# Table of crystals that contain magnesium with band gaps

The table holds 11 crystals that contain magnesium. It lists their band gaps. GPAW 26.7.0 was used to compute these with PBE+D3. A separate relaxation with PBE+D3(BJ) gave the crystal structures. Mean atomic mass is taken from the formula. It is not part of the computed results.

```
crystal	band gap (eV)	mean atomic mass (u)
CaMgCl4 (P2/m)	4.9	34.4
MgH2O2 (P-3m1)	4.6	11.7
MgZnCl4 (C2/m)	4.4	38.6
MgZnH4O4 (C2/m)	3.0	15.8
Mg2SnBr6 (C2/m)	2.7	71.9
MgSnO2 (Cm)	2.4	43.8
Mg2ZnSi3N6 (Cm)	1.4	23.5
MgSn3O4 (Cm)	1.2	55.6
MgSn5O6 (P4mm)	0.5	59.5
MgHgS10 (C2/m)	0.2	45.5
MgHgTe10 (C2/m)	0.0	125.1
```

Crystals with a higher mean atomic mass mostly have a smaller band gap. This is a tendency, not a strict rule. Compare Mg2SnBr6 with MgHgS10. The mean atomic mass is higher for Mg2SnBr6, at 71.9 u against 45.5 u. The band gap of Mg2SnBr6, 2.7 eV, is nevertheless larger than that of MgHgS10, 0.2 eV.

Compare also CaMgCl4 with MgZnH4O4. The mean atomic mass is higher for CaMgCl4, at 34.4 u against 15.8 u. The band gap does not follow. For CaMgCl4 it is 4.9 eV, and for MgZnH4O4 it is 3.0 eV, so it is larger for CaMgCl4. The band gap ranges from 0.0 eV to 4.9 eV. The low end is MgHgTe10. The high end is CaMgCl4.